### Maximum atomic spin moment and gap between filled and empty levels across point defects in crystals that contain selenium

For this table we took 8 point defects in crystals that contain selenium and ran LDA calculations in SIESTA to get their maximum atomic spin moment and gap between filled and empty levels. We did not relax the structures in these runs. That had been done beforehand with PBE.

```json
[
  {"crystal": "Sc2MnSe4", "crystal structure": "I4_1/amd", "defect": "Cr-doped, cell of 28 atoms", "max. spin moment of an atom (μB)": 4.303, "gap between filled and empty levels (eV)": 0.000},
  {"crystal": "Mn2TeSe", "crystal structure": "Cm", "defect": "Te vacancy, cell of 31 atoms", "max. spin moment of an atom (μB)": 4.301, "gap between filled and empty levels (eV)": 0.661},
  {"crystal": "MnSe", "crystal structure": "rock salt", "defect": "Ga-doped, cell of 28 atoms", "max. spin moment of an atom (μB)": 4.221, "gap between filled and empty levels (eV)": 0.115},
  {"crystal": "NaCrSe2", "crystal structure": "R-3m", "defect": "Li interstitial, cell of 29 atoms", "max. spin moment of an atom (μB)": 3.326, "gap between filled and empty levels (eV)": 0.000},
  {"crystal": "Li2ZnSnSe4", "crystal structure": "I-4", "defect": "Fe-doped, cell of 32 atoms", "max. spin moment of an atom (μB)": 3.269, "gap between filled and empty levels (eV)": 0.044},
  {"crystal": "GaSe", "crystal structure": "–", "defect": "Se-on-Ga antisite, sheet, cell of 64 atoms", "max. spin moment of an atom (μB)": 0.397, "gap between filled and empty levels (eV)": 0.195},
  {"crystal": "Ba2As2Se5", "crystal structure": "P2_1", "defect": "As vacancy (site 4 of 4), cell of 35 atoms", "max. spin moment of an atom (μB)": 0.300, "gap between filled and empty levels (eV)": 0.000},
  {"crystal": "Na3SbSe3", "crystal structure": "P2_13", "defect": "Sb vacancy, cell of 27 atoms", "max. spin moment of an atom (μB)": 0.281, "gap between filled and empty levels (eV)": 0.020}
]
```

Here maximum atomic spin moment did not follow gap between filled and empty levels in either direction in any clear way. Among the 3 crystals that contain manganese, the average gap between filled and empty levels was 0.259 eV, against 0.052 eV among all the others.